Calculated effective electron mass, effective hole mass and band gap of crystals that contain bismuth

For 8 crystals that contain bismuth, effective electron mass, effective hole mass and band gap were computed at the revPBE level using GPAW and are summarized in the table. Crystal structures were relaxed beforehand with PBEsol. Mean atomic mass is determined by the formula and was not computed.

\begin{tabular}{lrrrrr}
\hline
crystal & structure & electron mass (mₑ) & hole mass (mₑ) & band gap (eV) & mean atomic mass (u) \\
\hline
Sc3BiO6 & R3 & 1.316 & 8.238 & 3.10 & 44 \\
Sc2AlBiO6 & R3 & 0.894 & 2.937 & 2.59 & 42 \\
TlBiBr4 & Cmmm & 0.393 & 0.515 & 1.17 & 122 \\
AlBiO3 & R3m & 0.308 & 1.407 & 2.63 & 57 \\
TlBiI4 & Cmmm & 0.304 & 0.423 & 0.83 & 153 \\
Rb2LiBiCl6 & P4/mmm & 0.221 & 0.240 & 1.58 & 60 \\
K2LiBiCl6 & P4/mmm & 0.214 & 0.222 & 1.58 & 51 \\
LiTl2BiCl6 & P4/mmm & 0.202 & 0.199 & 1.60 & 84 \\
\hline
\end{tabular}

A higher mean atomic mass is mostly accompanied by a smaller band gap. For LiTl2BiCl6 and K2LiBiCl6 the trend does not hold: LiTl2BiCl6 has the higher mean atomic mass (84 u, 51 u for K2LiBiCl6), and its band gap of 1.60 eV is larger than the 1.58 eV of K2LiBiCl6.